A table of maximum gap near the Fermi level and maximum atomic spin moment for point defects in crystals that contain aluminium

The table lists the calculated maximum gap near the Fermi level and maximum atomic spin moment of 6 point defects in crystals that contain aluminium, obtained at the WC level with SIESTA. Before these calculations, the crystal structures had been relaxed with PBEsol.

```
crystal,crystal structure,defect,max. gap near the Fermi level (eV),max. spin moment of an atom (μB)
ScAlO3,R3,"Mn-doped, cell of 40 atoms",1.34,3.49
Ga3AlN4,P-43m,"Al vacancy, cell of 31 atoms",1.69,0.61
Al4As3P,P-43m,"Al-on-P antisite, cell of 64 atoms",0.39,0.57
AlGa2InO6,R3,"Ga vacancy (site 1 of 2), cell of 39 atoms",2.55,0.36
AlF3,R-3c,"F vacancy, cell of 31 atoms",4.87,0.31
AlCuO2,R-3m,"Cd-doped, cell of 28 atoms",1.90,0.11
```

Broadly, the crystals with the larger maximum atomic spin moments were those with the smaller maximum gaps near the Fermi level. A counterexample came from Mn-doped ScAlO3 and the Al-on-P antisite in Al4As3P: with 3.49 μB the maximum atomic spin moment of Mn-doped ScAlO3 was larger than the 0.57 μB of the Al-on-P antisite in Al4As3P, but its maximum gap near the Fermi level of 1.34 eV was larger than 0.39 eV. Among these crystals, Mn-doped ScAlO3 had the largest maximum atomic spin moment, at 3.49 μB, and Cd-doped AlCuO2 the smallest, at 0.11 μB.